The formation energy, minimum direct gap and mean nearest-neighbour distance of crystals that contain fluorine

This table covers 10 crystals that contain fluorine. The formation energy, minimum direct gap and mean nearest-neighbour distance shown for each were computed with PBE, and the runs were done in GPAW 26.7.0.

| crystal | structure | formation energy (eV/atom) | minimum direct gap (eV) | mean nearest-neighbour distance (Å) |
|---|---|---|---|---|
| CsRbGeF6 | F-43m | -2.757 | 5.95 | 2.14 |
| RbF | rock salt | -2.647 | 5.55 | 2.87 |
| InF3 | ReO3 type | -2.486 | 4.19 | 2.09 |
| NaTlGeF6 | F-43m | -2.447 | 5.13 | 2.03 |
| MgCuF3 | P2/m | -2.432 | 2.21 | 1.90 |
| SrAgSeF | P4/nmm | -2.026 | 1.03 | 2.66 |
| BaCuOF | P4/nmm | -1.928 | 0.42 | 2.42 |
| InOF | R-3m | -1.898 | 1.72 | 2.24 |
| Na2ScTe2F | Cmmm | -1.525 | 0.65 | 2.61 |
| GaCuAsF | I2_12_12_1 | -0.703 | 0.77 | 2.16 |

In this table, GaCuAsF has the highest formation energy, at -0.703 eV/atom, and CsRbGeF6 the lowest, at -2.757 eV/atom. The minimum direct gap and the formation energy tend to move in opposite directions, so a larger minimum direct gap usually comes with a lower formation energy. One exception is GaCuAsF, with a minimum direct gap of 0.77 eV and a formation energy of -0.703 eV/atom, compared with BaCuOF, with a minimum direct gap of 0.42 eV and a formation energy of -1.928 eV/atom. Its minimum direct gap is larger, but its formation energy is higher.